A table of Fermi velocity and density of states near the Fermi level for crystals of three elements

For 10 crystals of three elements, the Fermi velocity and density of states near the Fermi level were calculated with r2SCAN using VASP, and the results are collected in the following table. Before these calculations, all structures were relaxed with PBE+D3(BJ). No calculation is needed for the mean atomic mass, which is given by the formula.

| crystal | mean Fermi velocity (×10⁵ m/s) | DOS within 0.2 eV of the Fermi level (states/eV per atom) | mean atomic mass (u) |
|---|---|---|---|
| PtTeSe (P3m1) | 5.44 | 0.29 | 133.88 |
| ReTeS (R3m) | 3.31 | 0.72 | 115.29 |
| HgBiO2 (R-3m) | 3.46 | 0.53 | 110.39 |
| ZrTeSe (P3m1) | 4.06 | 0.19 | 99.27 |
| NbSbCl (R3m) | 4.67 | 0.47 | 83.37 |
| CuBiO2 (P4mm) | 5.27 | 0.18 | 76.13 |
| NbSeS (R3m) | 2.38 | 0.86 | 67.98 |
| VAsCl (P3m1) | 2.21 | 0.48 | 53.77 |
| TiSeS (P3m1) | 3.57 | 0.18 | 52.97 |
| ZnSiN2 (P-6m2) | 5.13 | 0.25 | 30.37 |

Among these crystals, the highest Fermi velocity belongs to PtTeSe (5.44 ×10⁵ m/s) and the lowest Fermi velocity to VAsCl (2.21 ×10⁵ m/s). In most cases, a crystal with a higher Fermi velocity has a lower density of states near the Fermi level. Against this trend, PtTeSe has a higher Fermi velocity than TiSeS (5.44 ×10⁵ m/s and 3.57 ×10⁵ m/s), but a density of states near the Fermi level that is higher, 0.29 states/eV per atom as opposed to 0.18 states/eV per atom. Further, the density of states near the Fermi level of ReTeS (0.72 states/eV per atom) is higher than that of VAsCl (0.48 states/eV per atom), even though ReTeS has the higher Fermi velocity of the two, with 3.31 ×10⁵ m/s against 2.21 ×10⁵ m/s. The 3 crystals that contain sulfur have a mean Fermi velocity of 3.09 ×10⁵ m/s, the others one of 4.32 ×10⁵ m/s.